### Calculated density of states near the Fermi level and Fermi velocity for crystals of the Cu3Au type

Here you find calculated density of states near the Fermi level and Fermi velocity for 16 crystals of the Cu3Au type. The method is PBEsol, and the program is FLEUR. Before these calculations, the structures were relaxed with a different method, PBE. Note the difference: the mean atomic mass is not computed. It is fixed by the formula.

```
crystal  mean atomic mass (u)  DOS within 0.2 eV of the Fermi level (states/eV per atom)  mean Fermi velocity (×10⁵ m/s)
LaPd3                  114.54                                                        0.2                           7.309
MgCd3                   90.38                                                        0.4                          11.866
NbIr3                  167.39                                                        0.4                           5.910
ScPd3                   91.05                                                        0.7                           3.647
HfIr3                  188.79                                                        0.7                           4.845
NbCo3                   67.43                                                        1.0                           2.552
NbRu3                   99.03                                                        1.1                           4.764
FeIr3                  158.13                                                        1.3                           3.087
Co3Rh                   69.93                                                        1.3                           2.800
La3Sn                  133.86                                                        1.3                           3.303
La3Ga                  121.61                                                        1.3                           3.123
La3Al                  110.93                                                        1.4                           3.166
La3In                  132.89                                                        1.5                           2.859
La3Tl                  155.28                                                        1.5                           2.781
TaMo3                  117.20                                                        1.5                           3.340
Co3Ru                   69.47                                                        1.6                           2.735
```

Of all crystals in the table, MgCd3 has the highest Fermi velocity (11.866 ×10⁵ m/s). NbCo3 has the lowest Fermi velocity (2.552 ×10⁵ m/s). Compare the density of states near the Fermi level and Fermi velocity columns. Mostly, where the density of states near the Fermi level is higher, the Fermi velocity is lower.

Not all crystals follow it. TaMo3 has a higher density of states near the Fermi level than NbCo3, 1.5 states/eV per atom versus 1.0 states/eV per atom. Its Fermi velocity, however, is higher: 3.340 ×10⁵ m/s versus 2.552 ×10⁵ m/s. Going down a group gives this series: La3Al 3.166 ×10⁵ m/s, La3Ga 3.123 ×10⁵ m/s, La3In 2.859 ×10⁵ m/s, La3Tl 2.781 ×10⁵ m/s. The Fermi velocity drops with every step.